Surface energy and mean nearest-neighbour distance calculated for films with (10-10) faces

For 18 films with (10-10) faces, we calculated the surface energy and mean nearest-neighbour distance with PET-OMAD-S, using UPET. The results are collected in the table below.

| crystal | crystal structure | film | surface energy (J/m²) | mean nearest-neighbour distance (Å) |
|---|---|---|---|---|
| V2N3(10-10) | P-3m1 | 7.2 Å | 2.35 | 1.6844 |
| HfTi2N3(10-10) | P-3m1 | 5.4 Å | 3.03 | 1.9524 |
| Ti2CN(10-10) | R-3m | 4.4 Å | 4.05 | 1.9572 |
| TiN(10-10) | NiAs type | 5.0 Å | 2.25 | 2.0087 |
| Sc2GaN3(10-10) | P-3m1 | 8.2 Å | 2.80 | 2.0184 |
| GaIn5N6(10-10) | P31m | 5.2 Å | 1.51 | 2.0312 |
| Zr2AlC(10-10) | P6_3/mmc | 14.2 Å | 2.19 | 2.4080 |
| TaCo2(10-10) | P6_3/mmc | 12.2 Å | 2.84 | 2.4289 |
| NbCrGe(10-10) | P-62m | 5.8 Å | 2.62 | 2.5105 |
| ZnTe(10-10) | wurtzite | 11.3 Å | 0.28 | 2.5848 |
| AuPd(10-10) | R-3m | 4.9 Å | 1.47 | 2.6795 |
| AuPdSn2(10-10) | P-3m1 | 7.3 Å | 0.79 | 2.6943 |
| CuAu5Sn6(10-10) | P-3m1 | 7.5 Å | 0.68 | 2.7047 |
| MgTe(10-10) | wurtzite | 12.0 Å | 0.31 | 2.7387 |
| HgTe(10-10) | P3_121 | 14.3 Å | 0.25 | 2.7408 |
| Pb2SeS(10-10) | R-3m | 6.1 Å | 0.45 | 2.7529 |
| Al(10-10) | P6_3/mmc | 12.4 Å | 0.96 | 2.8169 |
| KTlCl2(10-10) | P-3m1 | 3.7 Å | 0.17 | 2.9797 |

Crystals with a larger mean nearest-neighbour distance tend to have a lower surface energy, although the trend is not strict. An example that departs from the trend is Al(10-10). Its mean nearest-neighbour distance of 2.8169 Å lies above the 2.5848 Å of ZnTe(10-10), yet its surface energy is higher: 0.96 J/m² against 0.28 J/m². The same kind of deviation appears for TaCo2(10-10) relative to TiN(10-10), since TaCo2(10-10) combines a larger mean nearest-neighbour distance (2.4289 Å, compared with 2.0087 Å) with a higher surface energy (2.84 J/m², compared with 2.25 J/m²). The values of the mean nearest-neighbour distance span a range between V2N3(10-10), at 1.6844 Å, and KTlCl2(10-10), at 2.9797 Å.